The table holds calculated mean nearest-neighbour distance, density and formation energy. It covers 15 crystals that contain chlorine. The calculations used PET-MAD-S 1.6 in UPET 0.3.1. The mass column needs no calculation. The formula fixes it.

```
crystal     structure  mean nearest-neighbour distance (Å)  mean atomic mass (u)  density (g/cm³)  formation energy (eV/atom)
KNaCl2           Cmcm                               2.8113                 33.25            1.932                       -2.01
Mg2PCl           P3m1                               2.4991                 28.76            2.223                       -1.27
Y3BiCl12        Im-3m                               2.6338                 56.32            2.500                       -2.19
CaMgNCl         I-4m2                               2.2668                 28.46            2.766                       -1.37
SrMgCl4        P4/mmm                               2.8382                 42.29            2.841                       -2.30
CsRbGe2Cl6         Pm                               2.5520                 57.63            2.900                       -1.53
Cs3BrCl2         Immm                               3.4973                 91.59            3.406                       -2.21
Cs2SnCl6        Fm-3m                               2.7330                 66.36            3.457                       -1.81
BaCaCl2F2        Imma                               2.6446                 47.72            3.797                       -3.56
Ca2BiCl          P3m1                               2.9001                 81.15            3.853                       -1.58
Mg2MoN2Cl       P-6m2                               2.1267                 34.67            4.476                       -0.88
LiNbNCl         P-6m2                               2.2530                 37.33            4.655                       -1.06
Pd2NCl           P4_2                               1.9821                 65.57            5.706                        0.31
TlPbCl3          Pnma                               2.9559                103.59            5.773                       -1.34
Cu2AuCl3        P-3m1                               2.5354                 71.74            6.737                       -0.29
```

The largest mean nearest-neighbour distance belongs to Cs3BrCl2, at 3.4973 Å. The smallest mean nearest-neighbour distance belongs to Pd2NCl, at 1.9821 Å. In most cases a higher formation energy goes with a smaller mean nearest-neighbour distance. This is a tendency, not a law.

Not every pair fits. For TlPbCl3 the formation energy is -1.34 eV/atom and the mean nearest-neighbour distance is 2.9559 Å. For Y3BiCl12 they are -2.19 eV/atom and 2.6338 Å. The mean nearest-neighbour distance of TlPbCl3 is larger, although its formation energy is higher. The tendency also fails for Ca2BiCl compared with BaCaCl2F2. Ca2BiCl has the higher formation energy (-1.58 eV/atom against -3.56 eV/atom). Its mean nearest-neighbour distance is nevertheless larger (2.9001 Å against 2.6446 Å). Same formation energy, nearly: -2.19 eV/atom for Y3BiCl12, -2.21 eV/atom for Cs3BrCl2. The mean nearest-neighbour distance, however, is 2.6338 Å and 3.4973 Å.